# Crystals that contain magnesium: density, minimum optical phonon frequency and volume per atom

The table below lists the density, minimum optical phonon frequency and volume per atom of 13 crystals that contain magnesium, calculated with SevenNet-l3i5 in SevenNet.

```json
[
  {"crystal": "MgBi2", "structure": "P6/mmm", "density (g/cm³)": 8.00, "min. optical phonon at Γ (cm⁻¹)": -77.8, "volume per atom (Å³)": 30.611},
  {"crystal": "Mg5Zn2S7", "structure": "Immm", "density (g/cm³)": 3.21, "min. optical phonon at Γ (cm⁻¹)": -69.3, "volume per atom (Å³)": 17.608},
  {"crystal": "Mg4Hg2TeSe5", "structure": "P3m1", "density (g/cm³)": 4.81, "min. optical phonon at Γ (cm⁻¹)": 18.7, "volume per atom (Å³)": 29.352},
  {"crystal": "Mg3Te2Se", "structure": "P6_3mc", "density (g/cm³)": 3.54, "min. optical phonon at Γ (cm⁻¹)": 24.7, "volume per atom (Å³)": 31.824},
  {"crystal": "MgZn7Te8", "structure": "Pm", "density (g/cm³)": 5.15, "min. optical phonon at Γ (cm⁻¹)": 31.8, "volume per atom (Å³)": 30.288},
  {"crystal": "Mg3HgTeS3", "structure": "Cm", "density (g/cm³)": 3.90, "min. optical phonon at Γ (cm⁻¹)": 35.3, "volume per atom (Å³)": 26.483},
  {"crystal": "MgZnCdS3", "structure": "P3m1", "density (g/cm³)": 3.58, "min. optical phonon at Γ (cm⁻¹)": 43.9, "volume per atom (Å³)": 23.084},
  {"crystal": "Mg2Al5", "structure": "I4/mmm", "density (g/cm³)": 2.41, "min. optical phonon at Γ (cm⁻¹)": 50.0, "volume per atom (Å³)": 18.037},
  {"crystal": "Mg4Ta2O9", "structure": "P3", "density (g/cm³)": 5.85, "min. optical phonon at Γ (cm⁻¹)": 53.4, "volume per atom (Å³)": 11.421},
  {"crystal": "MgCd3Sn2O8", "structure": "Pm", "density (g/cm³)": 6.76, "min. optical phonon at Γ (cm⁻¹)": 71.5, "volume per atom (Å³)": 12.762},
  {"crystal": "Mg2CdAsP", "structure": "P3m1", "density (g/cm³)": 4.17, "min. optical phonon at Γ (cm⁻¹)": 85.1, "volume per atom (Å³)": 21.254},
  {"crystal": "Sr2MgB2O6", "structure": "C2/m", "density (g/cm³)": 4.08, "min. optical phonon at Γ (cm⁻¹)": 91.3, "volume per atom (Å³)": 11.722},
  {"crystal": "Li2MgGeO4", "structure": "C2/m", "density (g/cm³)": 3.95, "min. optical phonon at Γ (cm⁻¹)": 190.9, "volume per atom (Å³)": 9.179}
]
```

At the top of the range for minimum optical phonon frequency is Li2MgGeO4, with 190.9 cm⁻¹. At the bottom is MgBi2, with -77.8 cm⁻¹. Crystals with a higher minimum optical phonon frequency tend to have a smaller volume per atom, although the trend is not perfect. Mg3HgTeS3 and Mg5Zn2S7 go against this tendency. The minimum optical phonon frequency is higher for Mg3HgTeS3 (35.3 cm⁻¹) than for Mg5Zn2S7 (-69.3 cm⁻¹), whereas the volume per atom of Mg3HgTeS3, 26.483 Å³, is larger than that of Mg5Zn2S7, 17.608 Å³. Mg2CdAsP likewise does not follow the trend when set against Mg4Ta2O9. Its minimum optical phonon frequency is higher (85.1 cm⁻¹ versus 53.4 cm⁻¹), whereas its volume per atom is larger (21.254 Å³ versus 11.421 Å³). Averaged over the 4 crystals that contain oxygen, the minimum optical phonon frequency is 101.8 cm⁻¹. The remaining crystals average 15.8 cm⁻¹. In the table of phonon frequencies, a negative value is the usual way of writing an imaginary frequency. An imaginary frequency means that the structure is not stable in this form.